Minimum direct gap, effective electron mass and formation energy of crystals of space group P-4m2

For 9 crystals of space group P-4m2 we calculated the minimum direct gap, effective electron mass and formation energy with PBEsol, using GPAW, and collected the results in the table below.

```json
[
  {"crystal": "ZrHf3O8", "minimum direct gap (eV)": 4.29, "electron mass (mₑ)": 0.898, "formation energy (eV/atom)": -3.5244},
  {"crystal": "ScAlN2", "minimum direct gap (eV)": 2.84, "electron mass (mₑ)": 0.624, "formation energy (eV/atom)": -1.4627},
  {"crystal": "CaZnO2", "minimum direct gap (eV)": 1.84, "electron mass (mₑ)": 0.266, "formation energy (eV/atom)": -2.1033},
  {"crystal": "MgZnO2", "minimum direct gap (eV)": 1.88, "electron mass (mₑ)": 0.258, "formation energy (eV/atom)": -2.0473},
  {"crystal": "Na3Ag3I2O2", "minimum direct gap (eV)": 1.46, "electron mass (mₑ)": 0.231, "formation energy (eV/atom)": -0.7563},
  {"crystal": "RbSrInP2", "minimum direct gap (eV)": 0.62, "electron mass (mₑ)": 0.208, "formation energy (eV/atom)": -0.4313},
  {"crystal": "Al2SbAs", "minimum direct gap (eV)": 0.65, "electron mass (mₑ)": 0.132, "formation energy (eV/atom)": -0.2458},
  {"crystal": "Zn2SeS", "minimum direct gap (eV)": 1.57, "electron mass (mₑ)": 0.130, "formation energy (eV/atom)": -0.7395},
  {"crystal": "Cd4Te3Se", "minimum direct gap (eV)": 0.54, "electron mass (mₑ)": 0.051, "formation energy (eV/atom)": -0.4156}
]
```

The largest effective electron mass here is that of ZrHf3O8, 0.898 mₑ, and the smallest is that of Cd4Te3Se, 0.051 mₑ. As a rule, the effective electron mass is larger where the minimum direct gap is larger. This is a tendency, not a strict law. Zn2SeS and RbSrInP2 go against this tendency. Zn2SeS has the larger minimum direct gap of the two (1.57 eV against 0.62 eV), yet its effective electron mass (0.130 mₑ) is smaller than that of RbSrInP2 (0.208 mₑ).